### Table of mean nearest-neighbour distance and density for crystals of three elements

The table lists the mean nearest-neighbour distance and density of 16 crystals of three elements, calculated with r2SCAN in GPAW. Note on the mass column: these values follow from the formulas and are not calculated results.

```json
[
  {"crystal": "TiV3Cr8", "structure": "P-4m2", "mean nearest-neighbour distance (Å)": 2.500, "mean atomic mass (u)": 51.39, "density (g/cm³)": 6.8},
  {"crystal": "Ta4WC5", "structure": "R-3m", "mean nearest-neighbour distance (Å)": 2.214, "mean atomic mass (u)": 96.77, "density (g/cm³)": 14.7},
  {"crystal": "Al5BSb6", "structure": "P3m1", "mean nearest-neighbour distance (Å)": 2.574, "mean atomic mass (u)": 73.02, "density (g/cm³)": 4.4},
  {"crystal": "Zr3GeO8", "structure": "Pmmm", "mean nearest-neighbour distance (Å)": 2.019, "mean atomic mass (u)": 39.52, "density (g/cm³)": 5.5},
  {"crystal": "NaCaF3", "structure": "cubic perovskite", "mean nearest-neighbour distance (Å)": 2.377, "mean atomic mass (u)": 24.01, "density (g/cm³)": 2.4},
  {"crystal": "NbWMo", "structure": "P3m1", "mean nearest-neighbour distance (Å)": 2.765, "mean atomic mass (u)": 124.23, "density (g/cm³)": 12.6},
  {"crystal": "InCuO2", "structure": "P6_3/mmc", "mean nearest-neighbour distance (Å)": 1.927, "mean atomic mass (u)": 52.59, "density (g/cm³)": 6.4},
  {"crystal": "Cs2TeBr6", "structure": "Fm-3m", "mean nearest-neighbour distance (Å)": 2.985, "mean atomic mass (u)": 96.98, "density (g/cm³)": 4.3},
  {"crystal": "Zn5HgTe6", "structure": "Cm", "mean nearest-neighbour distance (Å)": 2.649, "mean atomic mass (u)": 107.76, "density (g/cm³)": 6.1},
  {"crystal": "Hf3P2S3", "structure": "P-62m", "mean nearest-neighbour distance (Å)": 2.559, "mean atomic mass (u)": 86.70, "density (g/cm³)": 7.4},
  {"crystal": "WMo6C7", "structure": "P-6m2", "mean nearest-neighbour distance (Å)": 2.192, "mean atomic mass (u)": 60.26, "density (g/cm³)": 9.7},
  {"crystal": "Ta2Al3C4", "structure": "P6_3/mmc", "mean nearest-neighbour distance (Å)": 2.052, "mean atomic mass (u)": 54.54, "density (g/cm³)": 8.1},
  {"crystal": "Hf3NbO8", "structure": "Amm2", "mean nearest-neighbour distance (Å)": 2.046, "mean atomic mass (u)": 63.03, "density (g/cm³)": 9.6},
  {"crystal": "GaBAs2", "structure": "R-3m", "mean nearest-neighbour distance (Å)": 2.413, "mean atomic mass (u)": 57.59, "density (g/cm³)": 6.1},
  {"crystal": "PbBrCl", "structure": "P4/nmm", "mean nearest-neighbour distance (Å)": 2.905, "mean atomic mass (u)": 107.52, "density (g/cm³)": 5.9},
  {"crystal": "Si3GeC2", "structure": "Cc", "mean nearest-neighbour distance (Å)": 1.983, "mean atomic mass (u)": 30.15, "density (g/cm³)": 3.8}
]
```

The largest mean nearest-neighbour distance belongs to Cs2TeBr6, at 2.985 Å. The smallest mean nearest-neighbour distance belongs to InCuO2, at 1.927 Å. As a tendency, a larger mean nearest-neighbour distance goes with a higher mean atomic mass. A few crystals may depart from it. The trend does not hold for TiV3Cr8 and Hf3NbO8. Although TiV3Cr8 has the larger mean nearest-neighbour distance, 2.500 Å compared with 2.046 Å, its mean atomic mass of 51.39 u is lower than that of Hf3NbO8, 63.03 u.